Calculated values of mean nearest-neighbour distance and density for a set of crystals of two elements

For this table we calculated the mean nearest-neighbour distance and density of 8 crystals of two elements, using PBEsol as implemented in VASP. Mean atomic masses are taken from the formulas and are not part of the calculated output.

| crystal | structure | mean nearest-neighbour distance (Å) | density (g/cm³) | mean atomic mass (u) |
|---|---|---|---|---|
| NiF3 | R-3 | 1.842 | 4.530 | 28.92 |
| GaPd2 | P-62m | 2.579 | 10.896 | 94.19 |
| SiO2 | P3_121 | 1.621 | 2.579 | 20.03 |
| Lu2Te3 | R-3c | 2.969 | 7.472 | 146.55 |
| MoN | wurtzite | 1.969 | 7.901 | 54.98 |
| CaTe | CsCl type | 3.348 | 4.819 | 83.84 |
| ZrS2 | Pbcn | 2.510 | 3.938 | 51.78 |
| TcW3 | Pm-3n | 2.565 | 17.433 | 162.13 |

Among the crystals in the table, CaTe has the largest mean nearest-neighbour distance at 3.348 Å, and SiO2 has the smallest at 1.621 Å. There is a general trend in the table for the mean atomic mass to be higher where the mean nearest-neighbour distance is larger. An example that goes the other way: the mean nearest-neighbour distance of CaTe (3.348 Å) is larger than that of TcW3 (2.565 Å), and still CaTe has a lower mean atomic mass, 83.84 u compared with 162.13 u. With a mean nearest-neighbour distance of 2.579 Å for GaPd2 and 2.565 Å for TcW3, the two are almost equal in mean nearest-neighbour distance. Their mean atomic mass values, 94.19 u and 162.13 u, are not.